Using VASP, I obtained the band gaps of 10 crystals of space group C2 at the rSCAN level. These calculated values are listed in the table. The structures used here had been relaxed with PBE in advance. I obtained the mean atomic mass from the chemical formula alone, not from the calculations.

| crystal | band gap (eV) | mean atomic mass (u) |
|---|---|---|
| SiGeO4 | 4.897 | 27.45 |
| YScIn2N4 | 1.206 | 52.44 |
| YSc2Al2InN6 | 1.929 | 35.97 |
| Si2GeO6 | 5.219 | 24.98 |
| YScAl2In2N6 | 2.010 | 41.79 |
| SrCaZr2Nb4O16 | 3.568 | 39.07 |
| Ge2SnO6 | 3.030 | 40.00 |
| ScInSi2O7 | 4.039 | 29.81 |
| CaZrNb2O8 | 3.601 | 37.09 |
| SrZrNb2O8 | 3.512 | 41.05 |

As a rule, though not without exception, a crystal with a larger band gap has a lower mean atomic mass here. An exception is SrZrNb2O8: its band gap of 3.512 eV is larger than that of YSc2Al2InN6 (1.929 eV), but its mean atomic mass is higher, 41.05 u compared with 35.97 u. In this set, the band gap is largest for Si2GeO6 and smallest for YScIn2N4, at 5.219 eV and 1.206 eV respectively.